The table below gives the outward shift of the neighbours and maximum shift of a host atom of 11 nitrogen vacancies, all calculated with PBE in GPAW.

```
crystal     crystal structure                                                    defect  mean outward shift of neighbours (Å)  max. shift of a host atom (Å)
AlB5N6                   P31m                 N vacancy (site 3 of 3), cell of 35 atoms                                 0.149                          0.508
Zr6CN3                     R3                 N vacancy (site 1 of 3), cell of 29 atoms                                 0.067                          0.085
Y2ScInN4                I-4m2  N vacancy (next to 2 In, 1 Sc and 3 Y), cell of 31 atoms                                 0.033                          0.147
AlB2N3                     Cm                 N vacancy (next to 1 B), cell of 29 atoms                                 0.002                          0.231
HfN                 rock salt                               N vacancy, cell of 31 atoms                                -0.013                          0.028
SiGe5N8                  R-3m                N vacancy (next to 4 Ge), cell of 27 atoms                                -0.024                          0.160
Si2Ge3SnN8                 Pm                 N vacancy (site 8 of 8), cell of 27 atoms                                -0.042                          0.180
Si3N4                   I-43d                               N vacancy, cell of 27 atoms                                -0.059                          0.079
Si5GeN8                    Pm                 N vacancy (site 8 of 8), cell of 27 atoms                                -0.080                          0.146
Ge3N4                   I-43d                               N vacancy, cell of 27 atoms                                -0.089                          0.137
Si3Ge3N8                   Pm                 N vacancy (site 1 of 8), cell of 27 atoms                                -0.093                          0.307
```

I see no clear link between the outward shift of the neighbours and the maximum shift of a host atom here. The outward shift of the neighbours is largest for the N vacancy in AlB5N6 (0.149 Å) and smallest for the N vacancy in Si3Ge3N8 (-0.093 Å). The mean outward shift of the neighbours is -0.066 Å for the 5 crystals that contain germanium and 0.030 Å for the remainder.